## Band gap, volume per atom and density of crystals that contain strontium from calculation

Calculations with CP2K 2026.2 at the revPBE+D3(BJ) level yielded the band gap, volume per atom and density reported below for 7 crystals that contain strontium.

```
crystal           band gap (eV)  volume per atom (Å³)  density (g/cm³)
SrHg2SnO5 (P3m1)            0.0                  14.6             8.70
SrO (rock salt)             3.5                  17.5             4.93
SrCa (P4/mmm)               0.0                  46.5             2.28
SrCa (Pmmn)                 0.0                  46.2             2.30
SrTe (rock salt)            1.8                  35.6             5.02
SrCaTe2 (P4/mmm)            1.6                  33.2             4.79
Sr3PbO (Pm-3m)              0.0                  27.3             5.92
```

In general, a higher density goes along with a smaller volume per atom in this set. Not all pairs follow the trend. For SrTe, the density is higher than for SrO (5.02 g/cm³ against 4.93 g/cm³), while the volume per atom of SrTe (35.6 Å³) is larger than that of SrO (17.5 Å³). Of all entries, SrHg2SnO5 shows the highest density, 8.70 g/cm³, and SrCa (P4/mmm) the lowest, 2.28 g/cm³. A mean density of 3.12 g/cm³ is found for the 3 crystals that contain calcium, against 6.14 g/cm³ for the remaining crystals.